**Computed elastic constant C44, bulk modulus and shear modulus, crystals that contain nitrogen**

Entries: 14 crystals that contain nitrogen. Columns: elastic constant C44, bulk modulus and shear modulus, as calculated with PET-OMat-S in UPET 0.3.1.

```
crystal             C44 (GPa)  bulk modulus (GPa)  shear modulus (GPa)
Y2ScAlIn4N8 (P3m1)       45.0               121.2                46.74
AlGa2PN2 (I-4m2)         83.7               127.8                70.06
Ga5C3N (P6_3mc)          81.0               128.0                91.80
Mn8N (Fm-3m)            121.2               141.3               100.47
YAl2GaN4 (P-42m)         67.2               154.1                58.35
ScAl2InN4 (P-42m)        91.4               154.6                74.09
YScInN3 (P3m1)           75.5               162.2                91.78
GaN (wurtzite)          103.1               171.4               117.25
Hf2RuN3 (I4/mmm)         75.0               245.0               115.78
Si3N4 (I-43d)           214.8               250.5               162.34
HfNb3N4 (R-3m)          160.5               269.6                90.74
TaMo5N6 (P-6m2)         119.2               347.7               148.41
TaW2N3 (P-62m)          127.8               352.9               161.93
TaW4N5 (P-6m2)           91.3               353.2               134.79
```

Si3N4 has the highest shear modulus (162.34 GPa), Y2ScAlIn4N8 the lowest (46.74 GPa). As a rule, though not without exceptions, a crystal with a higher bulk modulus also has a higher shear modulus. The comparison between ScAl2InN4 and Ga5C3N breaks the pattern. The bulk modulus is 154.6 GPa for ScAl2InN4 and 128.0 GPa for Ga5C3N, but the shear modulus of ScAl2InN4, 74.09 GPa, is lower than the 91.80 GPa found for Ga5C3N. Likewise, HfNb3N4 has a higher bulk modulus than Mn8N (269.6 GPa against 141.3 GPa) while its shear modulus (90.74 GPa) is lower than that of Mn8N (100.47 GPa). The 4 crystals that contain aluminium have a mean shear modulus of 62.31 GPa. The others average 121.53 GPa.